# Mean nearest-neighbour distance and effective electron mass in crystals of space group P-3m1, computed values

For 11 crystals of space group P-3m1, mean nearest-neighbour distance and effective electron mass were computed using r2SCAN in the unnamed code, and the results are collected below. The mean atomic mass is not a calculated result. It follows directly from the formula.

| crystal | mean nearest-neighbour distance (Å) | mean atomic mass (u) | electron mass (mₑ) |
|---|---|---|---|
| CaCu2Te2 | 2.7394 | 84.5 | 0.42 |
| Lu2Ge2O5 | 2.2626 | 63.9 | 0.40 |
| Mg3P2 | 2.5823 | 27.0 | 0.34 |
| CsScMo2O8 | 1.9095 | 41.5 | 1.16 |
| Sr3MgNb2O9 | 2.1313 | 41.1 | 0.71 |
| HfSiO4 | 1.7363 | 45.1 | 0.80 |
| Ba2CaHf3O9 | 2.2390 | 66.3 | 0.49 |
| Ba5Ta2Nb2O15 | 2.0955 | 61.4 | 0.90 |
| Cs3Bi2Br9 | 3.0606 | 109.7 | 0.42 |
| CaCu2S2 | 2.4581 | 46.3 | 0.22 |
| TiSiO4 | 1.6844 | 23.3 | 1.29 |

The mean nearest-neighbour distance ranges from 1.6844 Å for TiSiO4 to 3.0606 Å for Cs3Bi2Br9. A larger effective electron mass tends to come with a smaller mean nearest-neighbour distance in this set. Cs3Bi2Br9 and CaCu2S2 go against this: Cs3Bi2Br9 has the larger effective electron mass (0.42 mₑ against 0.22 mₑ), yet its mean nearest-neighbour distance is larger, 3.0606 Å against 2.4581 Å.